## The band gaps of crystals with the zinc-blende structure

The table below lists the band gaps of 11 crystals with the zinc-blende structure, calculated with B3LYP in VASP 6.6.1. Before these calculations, all structures were relaxed with PBE. The mean atomic mass requires no calculation, since it is determined by the formula alone.

```
crystal  mean atomic mass (u)  band gap (eV)
CdTe                   120.00           1.71
SnC                     65.36           1.75
InP                     72.90           1.47
ZnSe                    72.18           2.53
ZnS                     48.72           3.55
BAs                     42.87           2.52
InAs                    94.87           0.35
AlAs                    50.95           2.81
AlP                     28.98           3.01
SiC                     20.05           3.01
ZnO                     40.69           2.68
```

With 3.55 eV, the band gap of ZnS is the largest in the table. That of InAs, 0.35 eV, is the smallest. A crystal with a larger band gap usually has a lower mean atomic mass, with some exceptions. ZnS and ZnO run against this tendency. ZnS has the larger band gap of the two (3.55 eV and 2.68 eV), while its mean atomic mass is higher (48.72 u and 40.69 u).